## Volume per atom and density for a set of crystals that contain selenium

Listed are 11 crystals that contain selenium together with their volume per atom and density. The values were calculated in GPAW with LDA. The mean atomic mass in the table is not a result of the calculations but follows directly from the chemical formula.

| crystal | volume per atom (Å³) | density (g/cm³) | mean atomic mass (u) |
|---|---|---|---|
| BeSe (P-3m1) | 17.5 | 4.18 | 44.0 |
| Si3GeSe4S4 (P1) | 22.9 | 3.63 | 50.1 |
| SiSe2 (P6_3/mmc) | 19.3 | 5.33 | 62.0 |
| Ni3Se2 (R32) | 14.1 | 7.88 | 66.8 |
| Zn2CdSe3 (I-4m2) | 23.2 | 5.73 | 80.0 |
| Cd2SeS (Pmn2_1) | 25.3 | 5.51 | 84.0 |
| HfSeS (P2_1/m) | 22.1 | 7.26 | 96.5 |
| ZnCdHgSe3 (Imm2) | 25.4 | 6.72 | 102.5 |
| TaSe2 (P6_3/mmc) | 20.9 | 8.99 | 113.0 |
| Ge2PbTe2Se (P3m1) | 26.0 | 7.31 | 114.4 |
| ZnHg3Se4 (P-43m) | 26.2 | 7.79 | 122.9 |

The largest volume per atom in the table belongs to ZnHg3Se4 (26.2 Å³), the smallest to Ni3Se2 (14.1 Å³). Taken as a whole, the data suggest that a higher mean atomic mass is usually accompanied by a larger volume per atom. The tendency does not hold for TaSe2 and Zn2CdSe3. With a mean atomic mass of 113.0 u, TaSe2 exceeds Zn2CdSe3 (80.0 u) in this respect, but its volume per atom of 20.9 Å³ is smaller than that of Zn2CdSe3, which is 23.2 Å³. Of the crystals listed, 3 contain zinc. Their volume per atom averages 24.9 Å³, while the remaining crystals average 21.0 Å³.